Crystals that contain nickel and their calculated Fermi velocity, maximum zone-centre phonon frequency without LO shift and basal-plane product of resistivity and mean free path

Table 1 gives calculated values of Fermi velocity, maximum zone-centre phonon frequency without LO shift and basal-plane product of resistivity and mean free path for 10 crystals that contain nickel. The calculations used r2SCAN and were run in the unnamed plane-wave code.

```
crystal           mean Fermi velocity (×10⁵ m/s)  max. phonon at Γ, no LO shift (cm⁻¹)  basal-plane product of resistivity and mean free path (×10⁻¹⁶ Ω m²)
CoNiSn2 (P4/mmm)                            4.04                                 186.9                                                               10.143
In2Ni (P4/mmm)                              7.55                                 211.8                                                               10.186
NiCuSn (P3m1)                               6.05                                 223.4                                                                8.202
NiRu (R-3m)                                 4.06                                 237.4                                                                4.565
NiCu2Ag (P4/mmm)                            5.02                                 240.1                                                                9.573
NbNi2Rh (P4/mmm)                            2.52                                 246.1                                                               32.793
NiIr3 (P4/mmm)                              4.55                                 252.3                                                                4.668
GaNiCu (P3m1)                               5.03                                 257.8                                                                8.573
NiCuRu2 (P3m1)                              3.26                                 279.6                                                                6.732
AlNi (R-3m)                                 6.63                                 357.4                                                               11.139
```

The basal-plane product of resistivity and mean free path ranges from 4.565 ×10⁻¹⁶ Ω m² for NiRu to 32.793 ×10⁻¹⁶ Ω m² for NbNi2Rh. Knowing the Fermi velocity of a crystal in this table says little about its basal-plane product of resistivity and mean free path.